For 13 crystals that contain aluminium we calculated the Debye temperature, refractive index and effective hole mass with PBEsol, using VASP 6.6.1, and the results are collected in the table below.

```
crystal      structure  elastic Debye temperature (K)  long-wavelength refractive index  hole mass (mₑ)
InAlN2           I-42d                            549                             2.485             0.4
AlGaO3             R-3                            749                             1.942             1.6
AlGa4P5          I-4m2                            447                             3.183             0.2
ScAlO3             R-3                            771                             2.071             1.1
AlGa2BN4         P-42m                            820                             2.345             0.6
Al2B2PN3            Pm                            915                             2.603             0.4
Al3InB2N6           P1                            876                             2.313             0.9
YAlO3              R-3                            567                             2.001             1.6
AlB3N4           P-43m                           1444                             2.173             0.7
YAlGaInN4           Cm                            427                             2.589             1.7
LiAl3As2Se2      P-4m2                            307                             2.644             0.4
ScAl2GaN4          I-4                            647                             2.388             2.3
Al2Ga2InP5        Imm2                            421                             3.121             0.3
```

The refractive index and the effective hole mass broadly move in opposite directions: a higher refractive index usually comes with a smaller effective hole mass. A counterexample is YAlGaInN4, whose refractive index (2.589) is higher than that of AlB3N4 (2.173) but whose effective hole mass (1.7 mₑ) is larger than the value for AlB3N4 (0.7 mₑ). The effective hole mass is largest for ScAl2GaN4 (2.3 mₑ) and smallest for AlGa4P5 (0.2 mₑ). Al2B2PN3 and YAlGaInN4 differ little in refractive index, at 2.603 and 2.589, but clearly in effective hole mass, at 0.4 mₑ and 1.7 mₑ.